The mean nearest-neighbour distance and density of crystals of space group Cmmm

For 16 crystals of space group Cmmm, the table gives the mean nearest-neighbour distance and density. The values come from calculations with TPSS, carried out in VASP 6.6.1. The formula alone fixes the mean atomic mass listed in the table.

| crystal | mean nearest-neighbour distance (Å) | mean atomic mass (u) | density (g/cm³) |
|---|---|---|---|
| AgAu2 | 2.74 | 167.27 | 15.64 |
| Ti2Nb2CN3 | 2.16 | 41.95 | 6.62 |
| ZrGeO4 | 1.96 | 37.98 | 5.52 |
| NaLiTa2O6 | 2.08 | 48.78 | 6.84 |
| Mg5ZnO6 | 2.11 | 23.57 | 4.10 |
| LiAu2 | 2.72 | 133.63 | 12.77 |
| HfGeO4 | 1.96 | 52.52 | 7.78 |
| Mn2Hg2N | 2.32 | 105.01 | 10.02 |
| Ga3Ni5 | 2.45 | 62.83 | 9.04 |
| AgMo | 2.66 | 101.91 | 10.55 |
| Mg5HgO6 | 2.12 | 34.84 | 5.41 |
| TiSiO4 | 1.83 | 23.32 | 4.18 |
| AgW | 2.69 | 145.86 | 14.70 |
| CoCu | 2.42 | 61.24 | 9.07 |
| CuIr | 2.58 | 127.88 | 15.78 |
| SiGeO4 | 1.82 | 27.45 | 5.18 |

At 2.74 Å, the mean nearest-neighbour distance of AgAu2 is the largest in the table. At the other end stands SiGeO4, with 1.82 Å. Crystals with a larger mean nearest-neighbour distance tend to have a higher mean atomic mass as well. Compare Mg5HgO6 with HfGeO4. The mean nearest-neighbour distance is 2.12 Å for Mg5HgO6 and 1.96 Å for HfGeO4. The mean atomic mass, however, is 34.84 u for Mg5HgO6 and 52.52 u for HfGeO4, so it is lower for Mg5HgO6.